# Computed minimum optical phonon frequency and maximum zone-centre phonon frequency without LO shift for crystals that contain niobium

All entries are calculated values: the minimum optical phonon frequency and maximum zone-centre phonon frequency without LO shift of 19 crystals that contain niobium, computed with PET-OMat-S using UPET 0.3.1.

```
crystal,structure,min. optical phonon at Γ (cm⁻¹),"max. phonon at Γ, no LO shift (cm⁻¹)"
TaNbP2,P3m1,-69.7,436
TaNb3CN3,Pmm2,-152.2,648
HfTiNbN3,I4mm,121.9,629
NbMo5N6,P-3m1,94.0,555
Nb3Ru3CN5,P4mm,-206.9,667
Nb3Al8,C2/m,124.9,343
NbAlCo2,P4/mmm,160.9,335
NbMo3,Fm-3m,209.0,238
HfNb2O6,P4_2/mnm,-39.5,825
HfNb3,P4/mmm,86.3,185
Nb3VP4,Pmm2,149.3,411
Ta3Nb2C5,R-3m,77.8,637
Ta2NbMo2C5,I4/mmm,76.2,634
Nb2CuIr,Pmm2,49.2,220
Hf2NbVO8,Pmm2,-125.6,686
ScNbO4,P-4m2,-130.4,629
LiNbFeO4,Imma,-133.1,654
ZrNbN2,P-6m2,160.2,632
ZrNb2SiO8,Pmm2,-233.8,669
```

- A higher maximum zone-centre phonon frequency without LO shift is, for most entries, accompanied by a lower minimum optical phonon frequency.
- ZrNbN2 and Nb2CuIr run counter to this tendency. With 632 cm⁻¹, ZrNbN2 has a higher maximum zone-centre phonon frequency without LO shift than Nb2CuIr with 220 cm⁻¹, but a higher minimum optical phonon frequency: 160.2 cm⁻¹ compared with 49.2 cm⁻¹.
- NbMo3 and ZrNb2SiO8 mark the two ends of the minimum optical phonon frequency range, at 209.0 cm⁻¹ and −233.8 cm⁻¹ respectively.
- The mean minimum optical phonon frequency is −132.5 cm⁻¹ for the 5 crystals that contain oxygen and 62.9 cm⁻¹ for all other crystals in the table.
- Ta3Nb2C5 and ScNbO4 have nearly the same maximum zone-centre phonon frequency without LO shift (637 cm⁻¹ and 629 cm⁻¹) but clearly different minimum optical phonon frequencies (77.8 cm⁻¹ and −130.4 cm⁻¹).

Where the table gives a negative phonon frequency, the frequency is imaginary. The corresponding structure is therefore not stable in this form.